Calculated here with mBJ in VASP: effective hole masses of 10 crystals of space group Amm2, one row per crystal. The geometries used here come from an earlier relaxation with r2SCAN. The column for mean atomic mass is fixed by each formula and was not calculated.

\begin{tabular}{lrr}
\hline
crystal & mean atomic mass (u) & hole mass (mₑ) \\
\hline
Zn2Cd2TeSeS2 & 78.28 & 0.4 \\
Sc6Al3InN10 & 30.28 & 0.5 \\
Sc6AlIn3N10 & 39.06 & 0.6 \\
HfTiPb2O6 & 73.68 & 0.6 \\
Sr2TiPbO6 & 52.63 & 0.7 \\
Sc2Al3InN6 & 30.81 & 0.7 \\
CaHf2PbO6 & 70.03 & 0.8 \\
SrCaHf2O6 & 58.07 & 1.6 \\
Sr2HfTiO6 & 49.76 & 1.6 \\
LuHfAlO5 & 57.55 & 2.9 \\
\hline
\end{tabular}

No clear relation between effective hole mass and mean atomic mass shows up in this table. Averaged over the 5 crystals that contain hafnium, the effective hole mass is 1.5 mₑ. The remaining crystals average 0.6 mₑ.